# A comparison of maximum zone-centre phonon frequency without LO shift and density in crystals of space group R-3m

For each of 10 crystals of space group R-3m, the maximum zone-centre phonon frequency without LO shift and density given in the table were obtained from MACE-MPA-0 calculations carried out with MACE.

| crystal | max. phonon at Γ, no LO shift (cm⁻¹) | density (g/cm³) |
|---|---|---|
| CaAg4Sb2 | 143.93 | 7.4 |
| ThAl2C | 1013.33 | 6.5 |
| Li2ScTaCo4 | 470.98 | 7.6 |
| Sn5Te2Se3 | 145.01 | 6.1 |
| RbKCu2O3 | 711.65 | 2.8 |
| Al2AsP | 286.50 | 3.9 |
| Sn4C3O | 363.39 | 7.8 |
| YIn3N4 | 494.93 | 7.5 |
| Zr3Ta5C8 | 685.64 | 11.2 |
| Sb | 163.40 | 6.2 |

- Of all entries, Zr3Ta5C8 has the highest density and RbKCu2O3 the lowest density, at 11.2 g/cm³ and 2.8 g/cm³ respectively.
- The data do not indicate a systematic dependence of the density on the maximum zone-centre phonon frequency without LO shift.
- Taking separately the 3 crystals that contain carbon, one finds a mean density of 8.5 g/cm³ for them and of 5.9 g/cm³ for the rest.